# Formation energy and mean nearest-neighbour distance calculated for crystals that contain molybdenum

I calculated the formation energy and mean nearest-neighbour distance of 10 crystals that contain molybdenum with PBEsol, using GPAW, and collected the results in the following table. The column with the mean atomic mass was added from the formulas and was not an output of the calculations.

```
crystal,structure,formation energy (eV/atom),mean nearest-neighbour distance (Å),mean atomic mass (u)
W7Mo,P-4m2,0.09,2.5865,172.85
YTaW2Mo2,Imm2,0.10,2.8182,138.24
ReMo4,C2/m,0.03,2.6828,114.00
LuNbMo4,F-43m,0.03,2.7983,108.61
PdRuMo2,P4/mmm,0.23,2.5913,99.85
HfTiV2Mo8,Pmm2,0.14,2.7119,91.32
TaMoN2,P6_3/mmc,-0.85,2.1689,76.23
NbWMoC3,P-6m2,-0.23,2.1879,68.12
WMo2Si6,C222,-0.51,2.5546,60.47
TiMoSi2,Pmn2_1,-0.59,2.5033,50.00
```

At the top end, the mean nearest-neighbour distance of YTaW2Mo2 was 2.8182 Å. At the bottom end was TaMoN2, with a mean nearest-neighbour distance of 2.1689 Å. When the crystals were compared, those with a higher formation energy mostly also had a larger mean nearest-neighbour distance. This did not hold for PdRuMo2 and LuNbMo4. The formation energy of PdRuMo2 was higher, 0.23 eV/atom against 0.03 eV/atom, yet its mean nearest-neighbour distance was smaller, 2.5913 Å against 2.7983 Å.